### Density, formation energy and mean nearest-neighbour distance calculated for crystals that contain arsenic

The following table reports calculated density, formation energy and mean nearest-neighbour distance for 6 crystals that contain arsenic, obtained with PET-OMat-S in UPET.

```
crystal	density (g/cm³)	formation energy (eV/atom)	mean nearest-neighbour distance (Å)
In2SbAs (C222)	6.82	0.0180	2.9110
ZrMn6Al3As3 (P-6m2)	6.52	-0.3473	2.5592
KFeNiAs2 (I-4m2)	5.07	-0.3657	2.5428
AlGaIn2As4 (Cm)	4.90	-0.2977	2.5355
InAu2As2P (P3m1)	7.57	0.1069	2.5101
AgHgAsS3 (Cc)	5.62	-0.1229	2.3685
```

The highest formation energy in the table belongs to InAu2As2P (0.1069 eV/atom) and the lowest formation energy to KFeNiAs2 (-0.3657 eV/atom). The density and the formation energy are positively correlated: where the density is higher, the formation energy is usually higher too. This trend is not without exceptions. ZrMn6Al3As3 has a higher density than AlGaIn2As4 (6.52 g/cm³ against 4.90 g/cm³), yet its formation energy is lower (-0.3473 eV/atom against -0.2977 eV/atom).